## Calculated band gaps of crystals of space group P3m1

The band gaps of 11 crystals of space group P3m1 appear in the table that follows. They come from calculations with PBEsol, carried out in VASP. Before these calculations were made, each structure was relaxed using PBE. The mean atomic mass is not a result of the calculations. It follows directly from the chemical formula.

| crystal | mean atomic mass (u) | band gap (eV) |
|---|---|---|
| TaWC | 125.6 | 0.000 |
| TaNbN2 | 75.5 | 0.000 |
| MgSnN2 | 42.8 | 0.000 |
| Al7Co4Ag3 | 53.4 | 0.000 |
| NbSiC2 | 36.3 | 0.000 |
| MnCdS2 | 57.9 | 0.288 |
| Si3Ge | 39.2 | 0.313 |
| Y3GaN4 | 49.1 | 0.789 |
| Al3InB2N6 | 25.1 | 0.981 |
| Si2GeC3 | 27.5 | 1.807 |
| Si7GeC8 | 22.8 | 1.856 |

The mean atomic mass and the band gap broadly move in opposite directions: the crystals with a higher mean atomic mass are, for the most part, those with a smaller band gap. Compare MnCdS2 with MgSnN2. The mean atomic mass of MnCdS2 is higher (57.9 u against 42.8 u), while its band gap is larger (0.288 eV against 0.000 eV). Band gaps obtained with PBEsol tend to be smaller than the measured gaps.